Formation energy, density of states near the Fermi level and volume per atom of crystals that contain gold

I ran PBEsol calculations in SIESTA for 16 crystals that contain gold, and the table gives the resulting formation energy, density of states near the Fermi level and volume per atom.

| crystal | formation energy (eV/atom) | DOS within 0.2 eV of the Fermi level (states/eV per atom) | volume per atom (Å³) |
|---|---|---|---|
| Au4PBrO4 (C2/m) | 0.24 | 0.524 | 16.109 |
| Ag3Au3Bi2 (Pmm2) | 0.18 | 0.339 | 20.463 |
| InCuAu (half-Heusler) | 0.12 | 0.392 | 19.884 |
| CuAu3Bi4 (P2/m) | 0.07 | 0.397 | 24.212 |
| Cu2Au2BiSb (I4mm) | 0.05 | 0.403 | 19.022 |
| CuAu7 (Fm-3m) | 0.01 | 0.301 | 16.486 |
| AuSn2Pb2 (Ccc2) | -0.04 | 0.477 | 27.060 |
| Au3Sn (Fm-3m) | -0.06 | 0.198 | 19.002 |
| AuSn2 (R-3m) | -0.09 | 0.409 | 24.978 |
| Nb3Au (Cmmm) | -0.11 | 0.687 | 17.322 |
| AuSn (NiAs type) | -0.12 | 0.318 | 22.869 |
| InAu2 (I4/mmm) | -0.15 | 0.327 | 18.818 |
| Cd2Au3 (C2/m) | -0.18 | 0.261 | 17.715 |
| Nb3Au2 (I4/mmm) | -0.18 | 0.684 | 17.302 |
| MgAu (NiAs type) | -0.35 | 0.283 | 20.831 |
| ScAlAu2 (Heusler) | -0.78 | 0.443 | 17.314 |

The density of states near the Fermi level did not follow the volume per atom in any clear way here. AuSn2Pb2 had the largest volume per atom in the table (27.060 Å³), and Au4PBrO4 had the smallest volume per atom (16.109 Å³).